This table lists the minimum direct gaps of 12 crystals that contain chlorine, calculated with revTPSS in VASP 6.6.1. The structures used here come from an earlier relaxation with PBE. The mean atomic mass isn't a calculated result. It follows directly from the formula.

| crystal | mean atomic mass (u) | minimum direct gap (eV) |
|---|---|---|
| Ca2ClF3 (R3m) | 28.8 | 6.2 |
| YClO (P4/nmm) | 46.8 | 5.2 |
| KLaCl4 (R-3m) | 53.3 | 4.4 |
| BaSrCl2F2 (Imma) | 55.6 | 5.8 |
| LuY2ClO4 (P4/mmm) | 56.5 | 2.3 |
| NaBiCl2F2 (P4mm) | 56.8 | 2.9 |
| LiAgBrCl (P4/mmm) | 57.5 | 3.4 |
| RbLaCl4 (R-3m) | 61.0 | 4.4 |
| LaClO (P4/nmm) | 63.5 | 4.2 |
| CsLaCl4 (R-3m) | 68.9 | 4.4 |
| BaHfNCl (R3m) | 91.3 | 0.2 |
| CsBa2AsCl2 (P-6m2) | 92.2 | 1.3 |

On the whole, a higher mean atomic mass goes along with a smaller minimum direct gap in this table. CsLaCl4 and LuY2ClO4 go against the trend. With 68.9 u against 56.5 u, CsLaCl4 has the higher mean atomic mass, yet its minimum direct gap of 4.4 eV is larger than the 2.3 eV of LuY2ClO4.